**Computed values for crystals of space group Imm2: mean nearest-neighbour distance, density and minimum direct gap**

The mean nearest-neighbour distance, density and minimum direct gap given here for 9 crystals of space group Imm2 are results of PBEsol calculations run in VASP. Do not count the mean atomic mass among the results. You can work it out from the formula.

| crystal | mean nearest-neighbour distance (Å) | density (g/cm³) | minimum direct gap (eV) | mean atomic mass (u) |
|---|---|---|---|---|
| K3AuH4O4 | 1.50 | 4.085 | 0.257 | 32 |
| ZrSiO4 | 1.71 | 2.121 | 4.999 | 31 |
| CaTi2PbO6 | 2.03 | 6.267 | 1.963 | 44 |
| Ga2B3P5 | 2.05 | 3.729 | 0.601 | 33 |
| LaSc3O6 | 2.08 | 4.974 | 3.569 | 37 |
| Ga3SbP2 | 2.40 | 4.813 | 0.643 | 65 |
| Ga3SbAsP | 2.46 | 5.124 | 0.252 | 73 |
| Cd5TeSeS3 | 2.58 | 5.280 | 0.440 | 86 |
| Ba5In4Te4S7 | 2.70 | 5.078 | 1.213 | 94 |

In this set, CaTi2PbO6 has the highest density: 6.267 g/cm³. ZrSiO4 lies at the other end, with 2.121 g/cm³. The mean atomic mass and the density tend to rise together in this table. A crystal with a higher mean atomic mass will most often have a higher density. A few may break the pattern.

Not every pair follows the trend. For Ba5In4Te4S7 the mean atomic mass is 94 u and the density is 5.078 g/cm³. For CaTi2PbO6 they are 44 u and 6.267 g/cm³. So Ba5In4Te4S7 has the higher mean atomic mass, but its density is lower. Compare Ba5In4Te4S7 and CaTi2PbO6. The atoms of Ba5In4Te4S7 are heavier, yet Ba5In4Te4S7 is less dense. The volume per atom settles it: 30.7 Å³ for Ba5In4Te4S7, 11.6 Å³ for CaTi2PbO6.